# Sheets that contain selenium: electron affinity and ionisation energy

The electron affinity and ionisation energy of 10 sheets that contain selenium were calculated with PBE+D3 in PySCF 2.15.1 and are listed below. Structures: relaxed with PBE+D3(BJ) before these calculations.

```
crystal,form,electron affinity (eV),ionisation energy (eV)
SnSe2,single layer,5.362,6.12
Bi2Se3,single layer,5.092,6.02
In2SeS,2 layers,4.797,5.96
InSe,2 layers,4.587,5.61
BiSbTeSe2,"turned 180°, Se over Se",4.672,5.41
GaSe,2 layers,3.935,5.40
HgSnSe2,2 layers,4.525,5.39
BiSbTe2Se,single layer,4.333,5.13
Sb2Te2Se,single layer,4.228,4.94
Sb4Te3Se3,2 layers,4.345,4.63
```

Electron affinity and ionisation energy mostly rise together: a larger electron affinity usually means a higher ionisation energy. Counterexample: Sb4Te3Se3 and GaSe. Electron affinity: 4.345 eV and 3.935 eV. Ionisation energy: 4.63 eV and 5.40 eV. So Sb4Te3Se3 has the larger electron affinity and yet the lower ionisation energy. Of all entries, SnSe2 has the largest electron affinity and GaSe the smallest: 5.362 eV and 3.935 eV.